## Crystals that contain cobalt: mean nearest-neighbour distance, c-axis Drude plasma energy and density

The table lists mean nearest-neighbour distance, c-axis Drude plasma energy and density for 9 crystals that contain cobalt. All values were calculated with PBEsol in VASP.

| crystal | mean nearest-neighbour distance (Å) | c-axis Drude plasma energy (eV) | density (g/cm³) |
|---|---|---|---|
| CoPt (R-3m) | 2.622 | 5.5 | 16.161 |
| CoPd (WC type) | 2.593 | 5.9 | 10.767 |
| CoOs (P-6m2) | 2.509 | 5.1 | 16.601 |
| Co2RhMo (P3m1) | 2.501 | 4.7 | 10.495 |
| Co2NiRu (P-6m2) | 2.461 | 5.1 | 10.253 |
| Al3Co2Ru (P-3m1) | 2.459 | 4.6 | 6.949 |
| Co3Pd (P-6m2) | 2.454 | 5.5 | 10.144 |
| Co3Ag (P-6m2) | 2.445 | 5.0 | 9.804 |
| Co2NiSi3 (P4/mmm) | 2.388 | 3.9 | 6.833 |

Density and c-axis Drude plasma energy tend to go together. Where the density is higher, the c-axis Drude plasma energy is usually higher too. Compare CoOs with CoPd. CoOs has the higher density: 16.601 g/cm³ against 10.767 g/cm³. Its c-axis Drude plasma energy is lower, though: 5.1 eV against 5.9 eV. The same happens with Co2RhMo and Co3Pd. Here Co2RhMo has a higher density of 10.495 g/cm³, while Co3Pd has 10.144 g/cm³. Still, the c-axis Drude plasma energy of Co2RhMo is lower: 4.7 eV, compared with 5.5 eV for Co3Pd. CoPd has the highest c-axis Drude plasma energy, at 5.9 eV. Co2NiSi3 has the lowest, at 3.9 eV.